### Calculated refractive index, density and static permittivity for crystals that contain sodium

The table below lists refractive index, density and static permittivity for 11 crystals that contain sodium, all calculated with PBEsol in VASP.

| crystal | long-wavelength refractive index | density (g/cm³) | static relative permittivity |
|---|---|---|---|
| NaSn2BiO6 (R3) | 2.260 | 7.213 | 18.7 |
| Na2LiRh3O6 (C2/m) | 2.634 | 6.142 | 18.7 |
| Na2In2SeS3 (Cm) | 2.529 | 4.356 | 15.5 |
| Na6BrClO2 (Fm-3m) | 1.760 | 2.571 | 14.3 |
| NaSbO3 (Pnma) | 2.104 | 5.577 | 13.3 |
| NaYbS2 (R-3m) | 2.317 | 5.080 | 13.1 |
| NaAgBr2 (R-3m) | 2.036 | 4.944 | 9.3 |
| Cs2NaAlH6 (Fm-3m) | 1.974 | 3.511 | 9.2 |
| NaIO3 (P2_13) | 1.888 | 4.219 | 8.5 |
| Na4SeS (Pmmn) | 1.941 | 2.317 | 7.0 |
| Na3BrCl2 (Immm) | 1.640 | 2.603 | 6.4 |

In general, a higher refractive index comes with a higher density in this table. Not every crystal follows the trend. For Na2In2SeS3 the refractive index is 2.529, higher than the 2.104 of NaSbO3, and still its density (4.356 g/cm³) is lower than that of NaSbO3 (5.577 g/cm³). Na4SeS and Na3BrCl2 break the pattern as well. The refractive index of Na4SeS is higher, at 1.941 compared with 1.640, but its density (2.317 g/cm³) is lower than that of Na3BrCl2 (2.603 g/cm³). The 3 crystals that contain bromine have a mean density of 3.373 g/cm³, the others one of 4.802 g/cm³. The highest density in the table belongs to NaSn2BiO6 at 7.213 g/cm³, and the lowest to Na4SeS at 2.317 g/cm³. Whether every crystal here can be made is not something these calculations show. Some are known only on paper.